### Results for crystals with the fluorite structure: volume per atom and density

Listed are 10 crystals with the fluorite structure with their volume per atom and density, as calculated in VASP 6.6.1 with PBE. Unlike the other columns, the mean atomic mass followed directly from the formula.

```
crystal  mean atomic mass (u)  volume per atom (Å³)  density (g/cm³)
CuOs2                  148.00                  15.2            16.17
CsRe2                  168.44                  21.1            13.25
IrRu2                  131.45                  16.9            12.93
TiTl2                  152.21                  26.2             9.66
NbSn2                  110.11                  25.6             7.13
TaSi2                   79.04                  18.5             7.08
MoSe2                   84.63                  20.6             6.82
RbY2                    87.76                  44.9             3.24
CsBe2                   50.31                  46.2             1.81
KAl2                    31.02                  35.4             1.46
```

A tendency showed between volume per atom and density: as one rose, the other mostly fell. The comparison of TiTl2 with MoSe2 ran the other way. With 26.2 Å³ against 20.6 Å³, TiTl2 had the larger volume per atom, yet its density of 9.66 g/cm³ was higher than the 6.82 g/cm³ of MoSe2. Density is the mean atomic mass divided by the volume per atom. For TiTl2 the mean atomic mass was 152.21 u, against 84.63 u for MoSe2, which made TiTl2 denser despite its larger volume per atom. The largest volume per atom was found for CsBe2, at 46.2 Å³. The smallest volume per atom was that of CuOs2, at 15.2 Å³.

As is usual for PBE, the volumes were expected to be slightly larger than measured and the densities slightly lower.